**Young's modulus and maximum zone-centre phonon frequency without LO shift of crystals of three elements**

For 7 crystals of three elements I have computed the Young's modulus and maximum zone-centre phonon frequency without LO shift with PBE, using VASP. The results are collected in the table below.

| crystal | structure | Young's modulus (GPa) | max. phonon at Γ, no LO shift (cm⁻¹) |
|---|---|---|---|
| AlIn2N3 | I-4m2 | 175.5 | 627 |
| ScAlN2 | P4/mmm | 395.8 | 616 |
| Sc2InN3 | Immm | 291.0 | 532 |
| LaYO3 | P3m1 | 85.0 | 479 |
| AlGa2As3 | I-4m2 | 99.8 | 363 |
| ZnPbCl6 | R-3 | 29.7 | 246 |
| ZnHg2Se3 | C2 | 22.9 | 224 |

Looking down the table, I see that the crystals with a higher maximum zone-centre phonon frequency without LO shift mostly show a higher Young's modulus too. A counterexample: AlIn2N3 (maximum zone-centre phonon frequency without LO shift 627 cm⁻¹, Young's modulus 175.5 GPa) and ScAlN2 (maximum zone-centre phonon frequency without LO shift 616 cm⁻¹, Young's modulus 395.8 GPa). The maximum zone-centre phonon frequency without LO shift of AlIn2N3 is higher, yet its Young's modulus is lower. No crystal in the table exceeds AlIn2N3 in maximum zone-centre phonon frequency without LO shift (627 cm⁻¹), and none falls below ZnHg2Se3 (224 cm⁻¹).